The distance to the site's neighbours and change in volume per atom reported here for 7 point defects in crystals that contain nitrogen are calculated values. They were obtained with the chgnet package, using CHGNet 0.3.0.

```
crystal  crystal structure                      defect  mean distance to neighbours (Å)  change in volume (%)
Si2GeN4             P2_1/m                     6.25% S                           2.2176                  3.91
Si5GeN8                 Cc   B-doped, cell of 28 atoms                           1.6072                 -2.29
Si3N4               P6_3/m  Pt-doped, cell of 42 atoms                           1.9802                  2.43
Ti2CN                 R-3m                    12.5% Mo                           2.1742                  0.70
Ge3N4               P6_3/m   O-doped, cell of 42 atoms                           1.9469                  0.05
Ta3CN2                Amm2                    5.56% Bi                           2.3944                  2.11
ScAlN2                R-3m                    12.5% Si                           2.4484                 15.18
```

The change in volume per atom is largest for ScAlN2 with 12.5% Si (15.18 %) and smallest for B-doped Si5GeN8 (-2.29 %). In general, a larger change in volume per atom is accompanied by a larger distance to the site's neighbours. Counter to this tendency, the distance to the site's neighbours of Si2GeN4 with 6.25% S (2.2176 Å) is smaller than that of Ta3CN2 with 5.56% Bi (2.3944 Å), even though the change in volume per atom of Si2GeN4 with 6.25% S is larger (3.91 % vs 2.11 %).